### Table of band gap and formation energy for crystals that contain lutetium

The table lists band gap and formation energy for 7 crystals that contain lutetium, calculated with PBE in Quantum ESPRESSO 7.5. The mean atomic mass column comes from the formula, not from the calculations.

| crystal | mean atomic mass (u) | band gap (eV) | formation energy (eV/atom) |
|---|---|---|---|
| La3LuO6 (P3m1) | 69 | 3.821 | −3.40 |
| LaLuO3 (P-3m1) | 72 | 3.267 | −3.42 |
| Lu3NbO7 (Cmcm) | 66 | 2.846 | −3.34 |
| LuSc6AlN8 (Pmm2) | 36 | 0.179 | −1.79 |
| LuFeNiO4 (R3m) | 51 | 0.000 | −1.88 |
| LaLuTi2O6 (P4/mmm) | 51 | 0.000 | −3.00 |
| NaLuVO4 (I4mm) | 45 | 0.000 | −2.59 |

On the whole, mean atomic mass follows band gap: the larger the band gap, the higher the mean atomic mass, with exceptions. One exception: the band gap of LuSc6AlN8 is larger than that of LuFeNiO4, 0.179 eV against 0.000 eV, yet its mean atomic mass, 36 u, is lower than 51 u. The 3 crystals that contain lanthanum have a mean band gap of 2.363 eV, the rest 0.756 eV.

Compared with measurement, band gaps calculated with PBE are usually too small.